The 9 sheets that contain molybdenum in the following table were each treated with rev-vdW-DF2 in Quantum ESPRESSO, and the table shows the calculated energy above the bulk and mean nearest-neighbour distance.

```
crystal             form  energy above the bulk (J/m²)  mean nearest-neighbour distance (Å)
MoBiN3      single layer                           2.0                                 1.96
Mo4Se7S         2 layers                           0.4                                 2.49
WMoO6       single layer                           0.3                                 1.79
W2Mo2Se3S5  single layer                           0.4                                 2.44
ReMoS4      single layer                           0.4                                 2.39
Mo2Te3Se        2 layers                           0.4                                 2.64
NbMoS4      single layer                           0.4                                 2.43
MoTe2           2 layers                           0.4                                 2.73
WMoSe2S2    single layer                           0.4                                 2.45
```

The mean nearest-neighbour distance and the energy above the bulk do not appear to be related in any clear way for these crystals. Of the crystals in the table, MoTe2 has the largest mean nearest-neighbour distance (2.73 Å) and WMoO6 the smallest mean nearest-neighbour distance (1.79 Å).